The table below lists the maximum atomic spin moment and density of states near the Fermi level of 8 films with (001) faces, all calculated with PW91 in FLEUR. For the geometries, I used structures that had already been relaxed with PBEsol, a different method.

```
crystal	crystal structure	film	max. spin moment of an atom (μB)	DOS within 0.2 eV of the Fermi level (states/eV per atom)
CoWMo(001)	–	13 Å, Co at the surface	1.120	1.081
Co2Ni2Cu(001)	–	12 Å, Co at the surface	1.872	1.112
CoNi2CuPt(001)	–	12 Å, Pt at the surface	1.694	1.333
Ni(001)	fcc	6.9 Å	0.732	1.757
Co2PtSi(001)	–	9 Å, Si at the surface	1.192	1.091
Al4FeCo(001)	–	13 Å, Fe at the surface	2.321	0.694
CoPt(001)	–	9 Å, Pt at the surface	1.966	1.246
AlCo2Ru2(001)	–	7 Å, Co at the surface	1.994	1.594
```

There's no clear trend linking the maximum atomic spin moment to the density of states near the Fermi level among these crystals. Co2Ni2Cu(001) and Co2PtSi(001) are practically tied on density of states near the Fermi level (1.112 states/eV per atom vs. 1.091 states/eV per atom), while the maximum atomic spin moment differs clearly (1.872 μB vs. 1.192 μB).